Scope: 11 films with (11-20) faces. Quantities: ionisation energy and band gap. All were calculated with PBE+D3(BJ) in VASP 6.6.1. Structures were not relaxed in these runs. They had been relaxed earlier with LDA.

| crystal | crystal structure | film | ionisation energy (eV) | band gap (eV) |
|---|---|---|---|---|
| MgSiO3(11-20) | R-3 | 9.4 Å | 6.670 | 3.806 |
| GaAlP2(11-20) | P3m1 | 5.7 Å | 5.706 | 1.170 |
| Mg2ZnCdO4(11-20) | P3m1 | 8.2 Å | 5.520 | 1.681 |
| GaBSbAs(11-20) | R3m | 3.8 Å | 5.109 | 1.080 |
| GaAuTe2(11-20) | P3m1 | 8.8 Å | 4.997 | 0.825 |
| InBP2(11-20) | R3m | 7.2 Å | 4.975 | 0.567 |
| SiGe2C(11-20) | R3m | 3.5 Å | 4.843 | 0.712 |
| Al4C3(11-20) | R-3m | 8.3 Å | 4.729 | 0.965 |
| In2SbAs(11-20) | R3m | 8.8 Å | 4.679 | 0.818 |
| TlBiTeSe(11-20) | R3m | 8.7 Å | 4.491 | 0.801 |
| SiGeSn2(11-20) | R3m | 8.4 Å, H-capped | 4.479 | 0.802 |

The band gap ranges from 0.567 eV for InBP2(11-20) to 3.806 eV for MgSiO3(11-20). The trend is positive. Crystals whose band gap is larger usually show a higher ionisation energy. Compare In2SbAs(11-20) and InBP2(11-20). Band gap: 0.818 eV and 0.567 eV. Ionisation energy: 4.679 eV and 4.975 eV. So In2SbAs(11-20) has the larger band gap but the lower ionisation energy. Grouped by whether they contain silicon: mean band gap is 1.773 eV for the 3 that do and 0.988 eV for those that do not.